This section records the work function and density of states near the Fermi level calculated for 6 films with (10-10) faces that contain aluminium. All values came from HSE06 calculations carried out in the unnamed code. Before these calculations, the structures had been relaxed using r2SCAN.

```
crystal          crystal structure    film  work function (eV)  DOS within 0.2 eV of the Fermi level (states/eV per atom)
Nb2Al3Cu(10-10)           P6_3/mmc  13.3 Å                 4.2                                                      0.313
Ti3Al2Mo(10-10)              P-3m1  11.6 Å                 4.0                                                      0.421
Zn2Al7(10-10)                P-31m   4.2 Å                 4.3                                                      0.372
Hf2AlN(10-10)             P6_3/mmc  13.7 Å                 3.9                                                      0.450
Nb2Al3Ni(10-10)           P6_3/mmc   8.9 Å                 4.1                                                      0.422
Ta2AlC(10-10)             P6_3/mmc  10.6 Å                 4.2                                                      0.330
```

Of the crystals in the table, Zn2Al7(10-10) had the largest work function, at 4.3 eV, and Hf2AlN(10-10) the smallest, at 3.9 eV. The table showed a tendency for the work function to be smaller in crystals where the density of states near the Fermi level was higher. Compared with Nb2Al3Cu(10-10), Zn2Al7(10-10) had a higher density of states near the Fermi level, 0.372 states/eV per atom against 0.313 states/eV per atom, and yet a larger work function, 4.3 eV against 4.2 eV, contrary to the tendency.